### Crystals of space group I4/mmm: c-axis product of resistivity and mean free path, mean nearest-neighbour distance and c-axis Drude plasma energy

This table gives calculated c-axis product of resistivity and mean free path, mean nearest-neighbour distance and c-axis Drude plasma energy for 9 crystals of space group I4/mmm. All values come from r2SCAN calculations that we run in the unnamed plane-wave code.

```
crystal   c-axis product of resistivity and mean free path (×10⁻¹⁶ Ω m²)  mean nearest-neighbour distance (Å)  c-axis Drude plasma energy (eV)
Pt                                                                  3.43                                 2.71                           10.642
Cu3Au                                                               7.43                                 2.64                            8.691
CuRh2                                                               5.46                                 2.63                            6.287
V2W                                                                 6.60                                 2.63                            6.150
SrAg2Ge2                                                           12.65                                 2.73                            6.027
Zr2TiN3                                                            16.53                                 2.19                            4.411
TaNi3                                                              14.79                                 2.54                            4.033
Cu2Ir                                                              18.17                                 2.56                            3.741
CsS2                                                               10.89                                 2.46                            3.294
```

SrAg2Ge2 has the largest mean nearest-neighbour distance in the table (2.73 Å), and Zr2TiN3 has the smallest mean nearest-neighbour distance (2.19 Å). The c-axis Drude plasma energy and the mean nearest-neighbour distance mostly rise together: a higher c-axis Drude plasma energy usually comes with a larger mean nearest-neighbour distance. Cu3Au does not follow this trend. Its c-axis Drude plasma energy is higher than that of SrAg2Ge2 (8.691 eV against 6.027 eV), but its mean nearest-neighbour distance is smaller (2.64 Å against 2.73 Å).